## Comparing minimum optical phonon frequency and Debye temperature across crystals of space group Pmc2_1

This table covers 10 crystals of space group Pmc2_1. For each one it gives the minimum optical phonon frequency and Debye temperature. We calculated these with PET-OMat-S, using UPET 0.3.1.

```
crystal,min. optical phonon at Γ (cm⁻¹),elastic Debye temperature (K)
PdIrGe2,78.1,306.01
NiPtSiGe,79.1,325.38
PtIrSi2,51.0,353.36
Fe2TeC,61.9,366.33
VWGe4,92.0,423.38
CoIrSi2,112.3,452.69
ZrHfMo2Si2,107.0,458.11
ZrNbSi2,114.5,515.23
VCo2WSi2,122.7,529.02
Ta2NbN3,107.5,559.28
```

The Debye temperature and the minimum optical phonon frequency tend to rise together. A crystal with a higher Debye temperature usually has a higher minimum optical phonon frequency too. PtIrSi2 and PdIrGe2 go against this trend. The Debye temperature of PtIrSi2 is higher (353.36 K against 306.01 K). But its minimum optical phonon frequency is lower (51.0 cm⁻¹ against 78.1 cm⁻¹). Fe2TeC and NiPtSiGe are also an exception. Fe2TeC has the higher Debye temperature (366.33 K against 325.38 K), but its minimum optical phonon frequency is lower (61.9 cm⁻¹ against 79.1 cm⁻¹). Of all the crystals, VCo2WSi2 has the highest minimum optical phonon frequency (122.7 cm⁻¹). PtIrSi2 has the lowest minimum optical phonon frequency (51.0 cm⁻¹).